For 10 crystals that contain indium, I calculated the density and mean nearest-neighbour distance with BEEF-vdW in VASP 6.6.1, and the results are in the table below. Unlike the other columns, the mean atomic mass is simply worked out from the formula.

```
crystal,mean atomic mass (u),density (g/cm³),mean nearest-neighbour distance (Å)
In2SbAs (P-6m2),106.58,6.4,2.9735
InTe (I4/mcm),121.21,5.7,3.0777
InP (rock salt),72.90,5.6,2.7833
AlGaIn2Se4 (I-42m),80.28,4.8,2.6389
CuInS2 (I-42d),60.62,4.5,2.3986
Al3InSb4 (Amm2),85.35,4.4,2.7257
GaInP2 (P-4m2),61.62,4.3,2.4559
GaInP2 (P3m1),61.62,4.3,2.4442
Al3InAs4 (Amm2),61.93,4.1,2.5080
AlGaIn2S4 (I-42m),56.82,3.8,2.4933
```

Of all the crystals here, In2SbAs has the highest density (6.4 g/cm³) and AlGaIn2S4 the lowest (3.8 g/cm³). On the whole, the density rises with the mean atomic mass in this table. Compare Al3InAs4 with CuInS2. The mean atomic mass of Al3InAs4 is higher (61.93 u against 60.62 u), and still its density of 4.1 g/cm³ is lower than that of CuInS2, which is 4.5 g/cm³. Although its atoms are heavier, Al3InAs4 comes out less dense than CuInS2. Its volume per atom is 25.2 Å³, compared with 22.3 Å³ for CuInS2, and that larger volume outweighs the extra mass.